Computed effective hole mass and mean nearest-neighbour distance of crystals that contain sulfur

The table below lists the effective hole mass and mean nearest-neighbour distance of 9 crystals that contain sulfur, calculated with r2SCAN+D3(BJ) in VASP 6.6.1.

| crystal | structure | hole mass (mₑ) | mean nearest-neighbour distance (Å) |
|---|---|---|---|
| In8Se7S | Pm | 0.24 | 2.622 |
| GaIn3Te2SeS | P3m1 | 0.29 | 2.656 |
| Mg2SO4 | P2/c | 0.48 | 1.639 |
| Cd2SO4 | P2/c | 0.55 | 1.715 |
| Sn2Se3S | P-3m1 | 0.58 | 2.670 |
| WMo3S8 | Imm2 | 0.71 | 2.400 |
| W2Se3S | Pmc2_1 | 0.78 | 2.467 |
| W2TeS3 | Pmc2_1 | 0.83 | 2.455 |
| Sb4Se3S3 | Pmc2_1 | 0.83 | 2.583 |

Of all crystals in the table, Sn2Se3S has the largest mean nearest-neighbour distance (2.670 Å), and Mg2SO4 has the smallest mean nearest-neighbour distance (1.639 Å). If you sort the crystals by effective hole mass, the mean nearest-neighbour distance column shows no clear pattern.